## Crystals that contain lanthanum: band gaps

Calculated band gaps for 10 crystals that contain lanthanum follow. Method: WC, program: SIESTA. Geometry came from a prior r2SCAN relaxation. The mass column is derived from the formula alone.

```
crystal   structure  mean atomic mass (u)  band gap (eV)
LaOs2Si2     I4/mmm                 115.1            0.0
LaScO3         P3m1                  46.4            3.5
LaAlO3         P3m1                  42.8            2.1
LaSc3S6        Imm2                  46.6            0.9
LaLuBiAs        R3m                 149.4            0.0
La2InNi2     P4/mbm                 102.0            0.0
LaSc3O6        Imm2                  37.0            3.5
LaSc3Se6       Imm2                  74.8            0.6
LaLuBiSb        R3m                 161.2            0.0
LaYAl2O6       Imm2                  37.8            4.0
```

The series LaSc3O6 3.5 eV, LaSc3S6 0.9 eV, LaSc3Se6 0.6 eV shows band gap decreasing at every step down the group. Crystals with a higher mean atomic mass mostly have a smaller band gap. LaScO3 and LaAlO3 break the pattern. Mean atomic mass: 46.4 u for LaScO3, 42.8 u for LaAlO3. Band gap: 3.5 eV for LaScO3, 2.1 eV for LaAlO3, so the band gap of LaScO3 is larger. LaScO3 and LaSc3S6 have nearly the same mean atomic mass (46.4 u, 46.6 u) but clearly different band gap (3.5 eV, 0.9 eV). Mean band gap: 3.3 eV for the 4 crystals that contain oxygen, 0.2 eV for the rest.